This table brings together the volume per atom and density of 6 crystals that contain zinc. The numbers come from calculations with PET-OMat-S in UPET. Unlike the other columns, the mean atomic mass is taken straight from the formula.

```
crystal	volume per atom (Å³)	mean atomic mass (u)	density (g/cm³)
Zn3Ga3Sb2AsS3 (Cm)	24.239	68	4.681
ZnCd2SeS2 (Imm2)	25.206	72	4.758
Zn4Te2SeS (C2)	25.587	78	5.093
LaZn2AlAs (P4/nmm)	20.742	74	5.949
VZn3 (Cu3Au type)	14.021	62	7.316
Zn5Ni4Ag (P4/mmm)	12.841	67	8.658
```

The mean atomic mass and the volume per atom follow each other fairly well. A higher mean atomic mass usually means a larger volume per atom. An exception to this trend shows up with LaZn2AlAs and Zn3Ga3Sb2AsS3. Although LaZn2AlAs has the higher mean atomic mass of the two (74 u against 68 u), its volume per atom is smaller, at 20.742 Å³ against 24.239 Å³. The largest volume per atom belongs to Zn4Te2SeS and the smallest volume per atom to Zn5Ni4Ag, with 25.587 Å³ and 12.841 Å³ respectively.